Calculated values of density and volume per atom for crystals of space group Pm

The table below lists the density and volume per atom of 17 crystals of space group Pm, as they were calculated with PET-OMAD-S in UPET 0.3.1. Unlike the other columns, the mean atomic mass was not calculated but taken from the chemical formula.

```
crystal      density (g/cm³)  mean atomic mass (u)  volume per atom (Å³)
Cd4Te3Se                 5.8                   114                  32.7
Pb2TeS                   7.7                   144                  31.0
In8Sb3As2P3              5.4                    95                  29.3
Hg4SeS3                  7.8                   122                  26.2
Al3GaSb2AsP              4.2                    63                  25.0
MgZn3Se4                 4.8                    67                  23.3
Sc4Te3Se3                5.8                    80                  23.1
Ga8As7P                  5.2                    70                  22.4
Nb2Mo2Se5S               7.2                    80                  18.5
NbW2Mo                  14.4                   139                  16.0
Sc2NbVSi4                4.6                    43                  15.6
Ge3SnC4                  6.0                    48                  13.2
Ni3PtSi3Ge               8.5                    66                  12.9
MgZn2CdO4                5.4                    41                  12.8
Ni4SiGe3                 7.8                    60                  12.8
Ni6Pt2Si7Ge              8.2                    63                  12.8
Al3BN4                   3.3                    18                   9.3
```

The volume per atom and the mean atomic mass went largely together: a larger volume per atom usually came with a higher mean atomic mass. This did not hold for Al3GaSb2AsP and NbW2Mo. The volume per atom of Al3GaSb2AsP was larger (25.0 Å³ against 16.0 Å³), while its mean atomic mass was lower (63 u against 139 u). Among the crystals of the table, Cd4Te3Se had the largest volume per atom, at 32.7 Å³, and Al3BN4 the smallest, at 9.3 Å³. Crystals that contain tellurium, of which there were 3, had a mean volume per atom of 28.9 Å³, compared with 17.9 Å³ for all others.